### Table of isotopically pure lattice thermal conductivity at 300 K and Debye temperature for crystals of space group Pmm2

VASP calculations with PBEsol gave the isotopically pure lattice thermal conductivity at 300 K and Debye temperature of the 6 crystals of space group Pmm2 in the table.

| crystal | lattice thermal conductivity at 300 K, single isotopes (W/(m K)) | elastic Debye temperature (K) |
|---|---|---|
| Si7Ge | 55.6 | 567 |
| GaIn3As4 | 14.2 | 253 |
| MgZn5Se6 | 12.6 | 267 |
| BeCdTeSe | 9.6 | 239 |
| GaIn3Sb4 | 9.4 | 202 |
| CdHgTeSe | 1.4 | 152 |

Crystals with a higher isotopically pure lattice thermal conductivity at 300 K tend to have a higher Debye temperature. An exception: GaIn3As4 has a higher isotopically pure lattice thermal conductivity at 300 K than MgZn5Se6 (14.2 W/(m K) against 12.6 W/(m K)), yet its Debye temperature is lower (253 K against 267 K).

Of all entries, Si7Ge reaches the highest Debye temperature, 567 K, while CdHgTeSe has the lowest Debye temperature, 152 K. Crystals that contain selenium (3 in the table) average 219 K in Debye temperature, while the others average 341 K.